Computed density and lattice parameter a for crystals with the fcc structure

This brief covers 10 crystals with the fcc structure. Their density and lattice parameter a, as listed in the table, were calculated with LDA in VASP 6.6.1.

| crystal | density (g/cm³) | a (Å) |
|---|---|---|
| Si | 3.34 | 3.8225 |
| Fe | 9.66 | 3.3738 |
| Lu | 11.33 | 4.6816 |
| Tm | 10.44 | 4.7543 |
| Ge | 6.64 | 4.1714 |
| Te | 8.01 | 4.7296 |
| Ho | 9.90 | 4.8001 |
| B | 3.15 | 2.8362 |
| Zr | 7.03 | 4.4183 |
| Br | 5.78 | 4.5118 |

Among the crystals listed, Ho has the largest lattice parameter a (4.8001 Å) and B the smallest (2.8362 Å). The table shows a tendency for density and lattice parameter a to increase together: where the density is higher, the lattice parameter a is mostly larger. Fe and Br run against this tendency. The density of Fe is higher (9.66 g/cm³ against 5.78 g/cm³), yet its lattice parameter a is smaller (3.3738 Å against 4.5118 Å). A further exception concerns Lu and Ho. Lu has the higher density (11.33 g/cm³ against 9.90 g/cm³), yet its lattice parameter a (4.6816 Å) is smaller than that of Ho (4.8001 Å).